## Calculated Young's modulus and Poisson's ratio of crystals of three elements

For 10 crystals of three elements, the Young's modulus and Poisson's ratio were determined by calculation. The method was PBEsol and the code was the unnamed code.

| crystal | Young's modulus (GPa) | Poisson's ratio |
|---|---|---|
| TlAg2I3 (Cmcm) | 18.78 | 0.3174 |
| GaIn5As6 (P31m) | 70.71 | 0.2943 |
| Ca2GeO4 (P2_1/c) | 90.26 | 0.2970 |
| LuPt4P2 (P4_2/mnm) | 136.28 | 0.3851 |
| Si3CN4 (Pm) | 241.88 | 0.2227 |
| Ti3Ru2W (P4/mmm) | 257.26 | 0.3086 |
| TaMoSi (Fmmm) | 296.91 | 0.2938 |
| MoSi2C3 (P3m1) | 317.00 | 0.2648 |
| TaWGe4 (P4/mmm) | 331.73 | 0.1896 |
| Ta3NbC4 (P4/mmm) | 534.39 | 0.2375 |

On the whole, the data show an inverse tendency, with a lower Poisson's ratio mostly found alongside a higher Young's modulus. One exception is LuPt4P2 relative to GaIn5As6. The Young's modulus is 136.28 GPa for LuPt4P2 and 70.71 GPa for GaIn5As6, but the Poisson's ratio of LuPt4P2, 0.3851, is higher than the 0.2943 of GaIn5As6. A mean Poisson's ratio of 0.2403 is obtained for the 3 crystals that contain tantalum, as opposed to 0.2986 for the rest of the set.